Calculations with PBEsol in VASP give the formation energies shown here. The set holds 17 crystals that contain bismuth. Mean atomic mass needs no calculation. The formula alone gives it.

<table>
<tr><th>crystal</th><th>mean atomic mass (u)</th><th>formation energy (eV/atom)</th></tr>
<tr><td>Y2BiO2 (I4/mmm)</td><td>83.76</td><td>-2.800</td></tr>
<tr><td>Ni4Bi3Sb (P-3m1)</td><td>122.93</td><td>-0.116</td></tr>
<tr><td>Mg5ZnBiAsP2 (Amm2)</td><td>53.28</td><td>-0.313</td></tr>
<tr><td>RuBiO3 (cubic perovskite)</td><td>71.61</td><td>-0.808</td></tr>
<tr><td>InPd2Bi (Pmn2_1)</td><td>134.16</td><td>-0.397</td></tr>
<tr><td>LaFeBi2O6 (R3)</td><td>70.87</td><td>-1.748</td></tr>
<tr><td>ZnHg5BiAsP2 (Amm2)</td><td>141.42</td><td>0.171</td></tr>
<tr><td>Sr2TaBiO6 (R-3)</td><td>66.12</td><td>-2.634</td></tr>
<tr><td>LiScNbBiO6 (Pm)</td><td>44.98</td><td>-2.505</td></tr>
<tr><td>Co2AuBiO4 (C2/m)</td><td>73.48</td><td>-0.858</td></tr>
<tr><td>Al3Ga4BiAs6 (I-4m2)</td><td>72.74</td><td>-0.262</td></tr>
<tr><td>Sn5Bi3 (R3m)</td><td>152.56</td><td>0.023</td></tr>
<tr><td>Ga2BiSb (R3m)</td><td>117.55</td><td>-0.026</td></tr>
<tr><td>Cs2AgBiI2Br4 (I4/mmm)</td><td>115.61</td><td>-1.182</td></tr>
<tr><td>NbBi2O6 (Pbca)</td><td>67.43</td><td>-1.779</td></tr>
<tr><td>ScFeBi2O6 (R-3)</td><td>61.48</td><td>-1.805</td></tr>
<tr><td>BaSrNbBiO6 (I-4)</td><td>62.28</td><td>-2.578</td></tr>
</table>

There is a tendency here. Crystals with a higher formation energy mostly show a higher mean atomic mass too. Not every crystal fits. Mg5ZnBiAsP2 has a higher formation energy than Y2BiO2 (-0.313 eV/atom against -2.800 eV/atom), but a lower mean atomic mass (53.28 u against 83.76 u). Of all the crystals here, ZnHg5BiAsP2 has the highest formation energy. Its value is 0.171 eV/atom. The lowest formation energy is that of Y2BiO2, -2.800 eV/atom.